Exercise: volume per atom and elastic constant C44 for a set of crystals of two elements

The volume per atom and elastic constant C44 of 13 crystals of two elements appear in the table that follows. They come from calculations with CHGNet 0.3.0, carried out in the chgnet package. The mean atomic mass is simply worked out from the formula, and so stands apart from the calculated values.

```
crystal     structure  mean atomic mass (u)  volume per atom (Å³)  C44 (GPa)
SiO2         P4_2/mnm                 20.03                   8.0      195.7
BP           wurtzite                 20.89                  11.7       18.7
Ga2O3            R-3c                 37.49                  10.0       40.9
Na3Sb        P6_3/mmc                 47.68                  30.4        2.1
NbP            I4_1md                 61.94                  16.2       39.2
RuSi            P2_13                 64.58                  13.1       26.0
Gd2O3            R-3c                 72.50                  15.6       43.0
Lu2O3           P-3m1                 79.59                  12.7       66.2
Al2Au    antifluorite                 83.64                  18.5        4.3
WN            WC type                 98.92                  10.4       69.8
Rb2Te    antifluorite                 99.51                  53.1        2.5
MnAu        CsCl type                125.95                  16.7       29.2
Au3Pd           P-6m2                174.33                  17.4        5.5
```

Looking down the elastic constant C44 column, the values run from 2.1 GPa for Na3Sb up to 195.7 GPa for SiO2. The volume per atom and the elastic constant C44 broadly move in opposite directions: the crystals with a larger volume per atom are, for the most part, those with a lower elastic constant C44.

This does not hold for every pair. Although the volume per atom of NbP (16.2 Å³) is larger than that of BP (11.7 Å³), the elastic constant C44 of NbP is higher: 39.2 GPa against 18.7 GPa. Of the crystals listed, 4 contain oxygen. Their mean elastic constant C44 is 86.5 GPa, against 21.9 GPa for the others.